### Calculated defect formation energy and density of states near the Fermi level for germanium vacancies

The values in the table were obtained from PBE calculations in CP2K and cover the defect formation energy and density of states near the Fermi level of 8 germanium vacancies.

| crystal | crystal structure | defect | defect formation energy (eV) | DOS within 0.4 eV of the Fermi level (states/eV per atom) |
|---|---|---|---|---|
| Si2Ge3C3 | P3m1 | Ge vacancy (site 2 of 3), cell of 31 atoms | −2.0 | 0.142 |
| Si2GeC | R3m | Ge vacancy (site 1 of 2), cell of 31 atoms | −1.4 | 0.193 |
| Ge | R-3 | Ge vacancy (site 1 of 2), +1% biaxial strain in the (0001) plane, cell of 31 atoms | 1.2 | 0.260 |
| NaAlGe | P4/nmm | Ge vacancy, cell of 23 atoms | 1.4 | 0.210 |
| Si4Ge3C | P-43m | Ge vacancy, cell of 31 atoms | 1.7 | 0.247 |
| Ge11Pb | P3m1 | Ge vacancy (site 5 of 11), cell of 47 atoms | 2.0 | 0.171 |
| MoSiGe | Pmn2_1 | Ge vacancy (8-fold site), cell of 23 atoms | 2.5 | 0.366 |
| CaRu2Ge2 | I4/mmm | Ge vacancy, cell of 24 atoms | 3.5 | 0.670 |

Of the crystals in the table, the Ge vacancy in CaRu2Ge2 had the highest density of states near the Fermi level, at 0.670 states/eV per atom, and the Ge vacancy in Si2Ge3C3 the lowest density of states near the Fermi level, at 0.142 states/eV per atom. The density of states near the Fermi level and the defect formation energy mostly rose together: crystals with a higher density of states near the Fermi level generally showed a higher defect formation energy. The tendency did not hold for the Ge vacancy in Ge and the Ge vacancy in Ge11Pb. Although the density of states near the Fermi level of the Ge vacancy in Ge was higher (0.260 states/eV per atom, compared with 0.171 states/eV per atom), its defect formation energy came out lower (1.2 eV, compared with 2.0 eV).